## Computed values: density, lattice parameter a and minimum direct gap of crystals with the zinc-blende structure

The table covers 10 crystals with the zinc-blende structure. Its columns give the density, lattice parameter a and minimum direct gap, computed with SCAN in VASP 6.6.1. The mean atomic mass is not a calculated result. It follows directly from the formula.

| crystal | mean atomic mass (u) | density (g/cm³) | a (Å) | minimum direct gap (eV) |
|---|---|---|---|---|
| TiC | 30 | 3.782 | 4.72 | 0.7 |
| ZrC | 52 | 5.221 | 5.08 | 0.8 |
| CdSe | 96 | 5.526 | 6.12 | 0.9 |
| CdTe | 120 | 5.739 | 6.53 | 1.0 |
| ZnO | 41 | 5.730 | 4.55 | 1.1 |
| CdS | 72 | 4.770 | 5.87 | 1.5 |
| BAs | 43 | 5.220 | 4.78 | 3.6 |
| BP | 21 | 2.999 | 4.52 | 3.8 |
| BeO | 13 | 3.048 | 3.79 | 8.6 |
| BN | 12 | 3.511 | 3.61 | 9.5 |

BN has the largest minimum direct gap in the table, at 9.5 eV. TiC has the smallest minimum direct gap, at 0.7 eV. On the whole, a crystal with a larger lattice parameter a has a smaller minimum direct gap. This is a tendency, not a law.

CdTe and TiC break the pattern. With 6.53 Å against 4.72 Å, CdTe has the larger lattice parameter a. Its minimum direct gap of 1.0 eV is larger than the 0.7 eV of TiC. Another counter-example is BAs compared with ZnO. The larger lattice parameter a belongs to BAs, with 4.78 Å against 4.55 Å. Even so, BAs has a minimum direct gap of 3.6 eV, which is larger than the 1.1 eV of ZnO. Here one element is replaced down its group: CdS 1.5 eV, CdSe 0.9 eV, CdTe 1.0 eV. The minimum direct gap shows no steady rise or fall. 3 crystals in the table contain boron. Their mean minimum direct gap is 5.6 eV. The rest average 2.1 eV.